# Data for crystals of space group R-3m: volume per atom and density

The following table contains calculated values of the volume per atom and density for 15 crystals of space group R-3m. The calculations were carried out in UPET with PET-MAD-S 1.6.

```
crystal    volume per atom (Å³)  density (g/cm³)
ZrV3C4                     9.96            6.089
Zr3NbC4                   12.59            6.837
Sr2SeO                    23.21            4.833
HgPbSe2                   26.55            8.847
Ti5SiN8                   10.46            4.305
Ge2TeS                    23.25            5.444
Zr2HfV2N5                 10.65            8.305
Hf5SiN8                   12.31            9.946
Sc3BN4                     9.87            4.241
ZrNbN2                    11.48            7.671
Hf3Si3N8                  10.73            8.086
Ba2AgClO2                 26.10            4.771
ScNbC2                    11.87            5.662
Zr5SiN8                   12.69            5.572
Hf3Sn3N8                  13.11            9.079
```

In this set of crystals, the volume per atom shows no clear dependence on the density. The density follows from two quantities, the mean atomic mass and the volume per atom. Their quotient, taken with u and Å³ and multiplied by 1.6605, is the density in g/cm³. A mean density of 8.854 g/cm³ is found for the 4 crystals that contain hafnium, compared with 5.843 g/cm³ for the rest.